Calculated values of ionisation energy, electron affinity and band gap are given below for 11 films with (110) faces. All calculations were performed with PBEsol in VASP.

```
crystal       crystal structure                     film  ionisation energy (eV)  electron affinity (eV)  band gap (eV)
NaF(110)              rock salt                    6.6 Å                    6.27                   1.342          4.926
AlN(110)            zinc blende                   18.6 Å                    5.72                   2.984          2.740
LiTeH(110)               Pmc2_1                    3.7 Å                    5.29                   2.113          3.174
GaBi(110)           zinc blende                    4.5 Å                    4.40                   3.801          0.598
GaIn2N3(110)                  –  11 Å, Ga at the surface                    5.57                   5.174          0.392
RbBr(110)             rock salt                   19.4 Å                    5.49                   1.710          3.781
BAs(110)                      –  14 Å, As at the surface                    5.10                   4.872          0.225
Cs2NiO2(110)             I4/mmm                    9.2 Å                    3.71                   2.772          0.939
TiRhAs(110)        half-Heusler                    4.1 Å                    4.19                   3.968          0.221
KInS2(110)                I-42d                   10.1 Å                    5.31                   3.140          2.169
Sn(110)                 diamond         11.5 Å, H-capped                    4.44                   4.108          0.330
```

Of the listed crystals, GaIn2N3(110) has the largest electron affinity, at 5.174 eV, and NaF(110) the smallest, at 1.342 eV. Crystals with a larger band gap mostly have a smaller electron affinity. An exception is seen for GaIn2N3(110) and TiRhAs(110): GaIn2N3(110) has the larger band gap of the two (0.392 eV against 0.221 eV), yet its electron affinity is larger (5.174 eV against 3.968 eV).